**Calculated Debye temperature and lattice parameter a of crystals with the fcc structure**

The Debye temperature and lattice parameter a in this table were calculated for 11 crystals with the fcc structure with PBE. The calculations were run in VASP.

```
crystal  elastic Debye temperature (K)   a (Å)
Fe                               602.6  3.4786
Rh                               487.4  3.8290
Sr                               132.4  6.0312
Ti                               365.5  4.1095
In                               100.3  4.7906
Mn                               583.1  3.4952
Tc                               481.5  3.8683
Pm                               177.2  5.1673
Au                               129.3  4.1562
Co                               502.8  3.5190
Mg                               337.5  4.5149
```

The Debye temperature ranges from 100.3 K for In to 602.6 K for Fe. Crystals with a higher Debye temperature mostly have a smaller lattice parameter a. Sr goes against this trend. Its Debye temperature is higher than that of In, 132.4 K against 100.3 K. Yet its lattice parameter a is larger, 6.0312 Å against 4.7906 Å. Likewise, Pm has a higher Debye temperature than Au (177.2 K and 129.3 K), and yet the lattice parameter a of Pm, 5.1673 Å, is larger than that of Au, 4.1562 Å.